Calculated distance to the site's neighbours, change in volume per atom and substitution energy of calcium-doped crystals that contain fluorine

For 6 calcium-doped crystals that contain fluorine, the distance to the site's neighbours, change in volume per atom and substitution energy were calculated with PET-OMat-S in UPET and are given below.

<table>
<tr><th>crystal</th><th>crystal structure</th><th>defect</th><th>mean distance to neighbours (Å)</th><th>change in volume (%)</th><th>substitution energy (eV)</th></tr>
<tr><td>Sr3AlO4F</td><td>I4/mcm</td><td>Ca-doped, cell of 36 atoms</td><td>2.86</td><td>1.750</td><td>0.218</td></tr>
<tr><td>YAgF4</td><td>R-3m</td><td>Ca-doped, cell of 24 atoms</td><td>2.39</td><td>-3.252</td><td>2.953</td></tr>
<tr><td>BaSrF4</td><td>R-3m</td><td>Ca-doped, cell of 24 atoms</td><td>2.50</td><td>-1.851</td><td>0.325</td></tr>
<tr><td>CsCdF3</td><td>R-3m</td><td>Ca-doped, +3% biaxial strain in the (111) plane, cell of 40 atoms</td><td>2.99</td><td>-2.445</td><td>-1.221</td></tr>
<tr><td>Sr3CdF8</td><td>Pm-3m</td><td>Ca-doped, cell of 48 atoms</td><td>2.44</td><td>0.113</td><td>-5.279</td></tr>
<tr><td>NaInF4</td><td>R-3m</td><td>Ca-doped, cell of 24 atoms</td><td>2.35</td><td>1.122</td><td>-1.294</td></tr>
</table>

No systematic dependence of the distance to the site's neighbours on the substitution energy is apparent. In the table, Ca-doped NaInF4 has the smallest distance to the site's neighbours, 2.35 Å, and Ca-doped CsCdF3 the largest, 2.99 Å. Charge state: neutral. Reservoir for exchanged atoms: the pure elements.